We have now completed LDA calculations in CP2K 2026.2 for 12 point defects in crystals that contain oxygen, and the table below gives the resulting maximum atomic spin moment and maximum gap near the Fermi level for each of them. Before these calculations, the crystal structures had been relaxed with PBE.

| crystal | crystal structure | defect | max. spin moment of an atom (μB) | max. gap near the Fermi level (eV) |
|---|---|---|---|---|
| LaVO4 | I4_1/amd | Zr-doped, cell of 36 atoms | 0.143 | 2.87 |
| PbO | – | Pb vacancy, sheet, cell of 35 atoms | 0.145 | 2.47 |
| TiZnO3 | R-3 | Bi-doped, cell of 40 atoms | 0.188 | 1.57 |
| InGaZnO4 | R3m | Zn-on-Ga antisite, cell of 28 atoms | 0.200 | 0.98 |
| Sc2O3 | R-3c | 25% Pb | 0.295 | 2.75 |
| ZnAl2O4 | spinel | H interstitial, cell of 29 atoms | 0.422 | 1.33 |
| Mg2Se3C2O3 | C2 | F-doped, cell of 30 atoms | 0.738 | 1.49 |
| La2O3 | P-3m1 | N-doped, +1% biaxial strain in the (0001) plane, cell of 30 atoms | 0.872 | 2.51 |
| Ti3VO8 | Pm | O vacancy (site 6 of 8), cell of 23 atoms | 1.284 | 2.26 |
| AlNi2SbO6 | R3 | Zn-doped, cell of 40 atoms | 1.431 | 0.58 |
| MgNiO2 | R-3m | O vacancy, cell of 27 atoms | 1.497 | 0.30 |
| FeBiSO2 | P4mm | Fe-on-Bi antisite, cell of 30 atoms | 3.965 | 0.32 |

In most cases, the crystals whose maximum atomic spin moment is larger are those whose maximum gap near the Fermi level is smaller. The comparison between N-doped La2O3 and the Zn-on-Ga antisite in InGaZnO4 runs the other way. Although the maximum atomic spin moment of N-doped La2O3 is larger, at 0.872 μB against 0.200 μB, its maximum gap near the Fermi level is larger, at 2.51 eV against 0.98 eV. The largest maximum atomic spin moment in the table belongs to the Fe-on-Bi antisite in FeBiSO2 (3.965 μB), and the smallest to Zr-doped LaVO4 (0.143 μB).